Calculated minimum optical phonon frequency, maximum zone-centre phonon frequency without LO shift and density of crystals of three elements

We ran PBE calculations in SIESTA 5.4.2 for 12 crystals of three elements. The table shows the resulting minimum optical phonon frequency, maximum zone-centre phonon frequency without LO shift and density.

| crystal | structure | min. optical phonon at Γ (cm⁻¹) | max. phonon at Γ, no LO shift (cm⁻¹) | density (g/cm³) |
|---|---|---|---|---|
| TaCo2Ru | P4/mmm | 132 | 226.1 | 12.76 |
| SrPbO2 | P4/mmm | −97 | 233.1 | 7.52 |
| HfSiO4 | Cmmm | 140 | 831.1 | 7.18 |
| LiBiO3 | R-3 | 82 | 508.4 | 6.58 |
| SiSn3O8 | Immm | 101 | 770.5 | 6.09 |
| Cd4HgS5 | I-4m2 | 27 | 286.5 | 5.10 |
| GaBO3 | R-3c | 199 | 1227.4 | 4.76 |
| NaCuO | half-Heusler | −97 | 291.3 | 4.40 |
| MgCdSe2 | R3m | 47 | 274.9 | 4.26 |
| Al3SbAs2 | P3m1 | 54 | 362.8 | 3.77 |
| Cs5ICl4 | P4/mmm | −30 | 148.7 | 3.48 |
| CaMgSi | Pnma | 123 | 294.5 | 2.22 |

There is no clear trend between density and minimum optical phonon frequency among these crystals. TaCo2Ru has the highest density, at 12.76 g/cm³. CaMgSi has the lowest density, at 2.22 g/cm³. A minus sign in the frequency column marks an imaginary frequency. Such a frequency means that this form of the structure is not stable.